# Calculated shear modulus, density and bulk modulus for crystals of space group I4/mmm

What you see in the table are the shear modulus, density and bulk modulus of 16 crystals of space group I4/mmm, calculated with SevenNet-0 using SevenNet.

| crystal | shear modulus (GPa) | density (g/cm³) | bulk modulus (GPa) |
|---|---|---|---|
| Zr3Hf2N5 | 98.5 | 9.65 | 271 |
| V3Cu2 | 44.4 | 7.16 | 228 |
| Pd2Pt3 | 51.0 | 16.90 | 204 |
| Ti2TaNbCo12 | 58.6 | 9.43 | 195 |
| AlIn4N5 | 78.2 | 7.49 | 178 |
| Fe2CoPt | 33.9 | 12.17 | 171 |
| Ba4Zr2TiNbO12 | 82.3 | 6.06 | 149 |
| Ba4ZrHfSn2O12 | 87.7 | 6.96 | 147 |
| Co2PdSi6 | 15.0 | 5.19 | 131 |
| NiCu2Ag | 26.3 | 9.32 | 130 |
| Fe2PdPt | 60.1 | 12.41 | 127 |
| CoNi2Ge6 | 18.1 | 7.26 | 104 |
| In2CdAg5 | 10.5 | 9.39 | 75 |
| Mg4CuSe5 | 28.5 | 4.53 | 61 |
| Mg2Ag | 15.4 | 4.36 | 52 |
| CaLaBi | 12.6 | 6.39 | 33 |

If you sort by bulk modulus, the shear modulus tends to climb along with it. It is a tendency, not a strict rule. One pair that breaks the pattern is V3Cu2 and Ba4ZrHfSn2O12. The bulk modulus of V3Cu2 is 228 GPa and that of Ba4ZrHfSn2O12 is 147 GPa, yet the shear modulus of V3Cu2, 44.4 GPa, is lower than the 87.7 GPa of Ba4ZrHfSn2O12.

The same thing happens with Pd2Pt3 and Ba4Zr2TiNbO12. Pd2Pt3 has a higher bulk modulus than Ba4Zr2TiNbO12 (204 GPa versus 149 GPa), and still its shear modulus is lower, 51.0 GPa compared with 82.3 GPa. The bulk modulus spans from 33 GPa for CaLaBi up to 271 GPa for Zr3Hf2N5. For the 3 crystals that contain silver, the bulk modulus averages 86 GPa, compared with 154 GPa for the remaining ones.